## Table of band gap, formation energy, density and volume per atom for crystals that contain cadmium

This table contains 7 crystals that contain cadmium. Their band gap, formation energy, density and volume per atom were computed with PBE in Quantum ESPRESSO 7.5.

| crystal | structure | band gap (eV) | formation energy (eV/atom) | density (g/cm³) | volume per atom (Å³) |
|---|---|---|---|---|---|
| Cd4Hg4Te6SeS | Pmm2 | 0.000 | -0.3077 | 6.402 | 34.509 |
| ZnCd3TeSe3 | R3m | 0.477 | -0.5732 | 5.361 | 29.703 |
| Cd5Se3S2 | I-4m2 | 0.621 | -0.6231 | 5.059 | 28.328 |
| ZnCd3Te4 | P-43m | 0.652 | -0.4464 | 5.481 | 34.577 |
| BeCd2HgS4 | Pm | 0.966 | -0.5639 | 5.113 | 22.843 |
| ZnCdSeS | I2_12_12_1 | 1.000 | -0.6822 | 4.867 | 24.634 |
| Zn3CdS4 | P3m1 | 1.498 | -0.7652 | 4.193 | 21.623 |

With -0.3077 eV/atom, the formation energy of Cd4Hg4Te6SeS is the highest in the table. That of Zn3CdS4, -0.7652 eV/atom, is the lowest. As a rule, crystals whose formation energy is higher also have a higher density. An exception is formed by BeCd2HgS4 and ZnCd3TeSe3: BeCd2HgS4 has the higher formation energy (-0.5639 eV/atom against -0.5732 eV/atom), yet its density is lower (5.113 g/cm³ against 5.361 g/cm³). The band gaps given by PBE tend to be smaller than measured ones. PBE typically gives volumes slightly larger than measured, so that the densities obtained are slightly too low. Whether each of these crystals can actually be made is not established by such calculations. Some of them are known only on paper.